Below are the substitution energy and distance to the site's neighbours of 17 phosphorus-doped crystals. All values come from calculations with PBEsol in GPAW 26.7.0.

| crystal | crystal structure | defect | substitution energy (eV) | mean distance to neighbours (Å) |
|---|---|---|---|---|
| BAs | zinc blende | P-doped, cell of 54 atoms | -0.73 | 1.990 |
| Si4GeC | P3m1 | P-doped, cell of 24 atoms | 0.99 | 2.041 |
| NaLiFe2As2 | P4mm | P-doped, cell of 24 atoms | -0.71 | 2.194 |
| Si5C | P-6m2 | P-doped, cell of 36 atoms | -0.35 | 2.265 |
| Si5Ge2 | Imm2 | P-doped, cell of 28 atoms | 0.14 | 2.341 |
| Si15Ge | Amm2 | P-doped, cell of 32 atoms | 0.12 | 2.344 |
| Si5Ge3 | Pm | P-doped, cell of 32 atoms | 0.34 | 2.364 |
| Si5Ge7 | R3 | P-doped, cell of 24 atoms | 0.29 | 2.382 |
| TaC | rock salt | P-doped, cell of 32 atoms | 1.80 | 2.409 |
| SiGe2 | Imm2 | P-doped, cell of 30 atoms | 0.46 | 2.413 |
| Si5Ge9 | R3m | P-doped, cell of 42 atoms | 0.48 | 2.417 |
| SiGe5 | P3m1 | P-doped, cell of 36 atoms | 0.37 | 2.430 |
| ZrHf2C3 | P-3m1 | P-doped, cell of 24 atoms | 0.27 | 2.452 |
| InBi2SbTe6 | – | P-doped, sheet, cell of 20 atoms | 1.34 | 2.619 |
| CdPbTeSe | R3m | P-doped, cell of 28 atoms | 1.39 | 2.808 |
| GeBi2Te2S2 | – | P-doped, sheet, cell of 28 atoms | 1.22 | 2.914 |
| PbSe | rock salt | P-doped, cell of 32 atoms | 1.71 | 2.920 |

There is a general trend in the table. When the distance to the site's neighbours is larger, the substitution energy is in most cases higher as well. An exception can be seen in P-doped ZrHf2C3 and P-doped Si4GeC. With a distance to the site's neighbours of 2.452 Å against 2.041 Å, P-doped ZrHf2C3 has the larger distance to the site's neighbours, and still its substitution energy is lower: 0.27 eV against 0.99 eV for P-doped Si4GeC. Among the crystals, 3 contain tellurium. Their mean distance to the site's neighbours is 2.780 Å, while the other crystals have a mean of 2.354 Å. Each defect is neutral, and its energy is counted for atoms exchanged with the pure elements.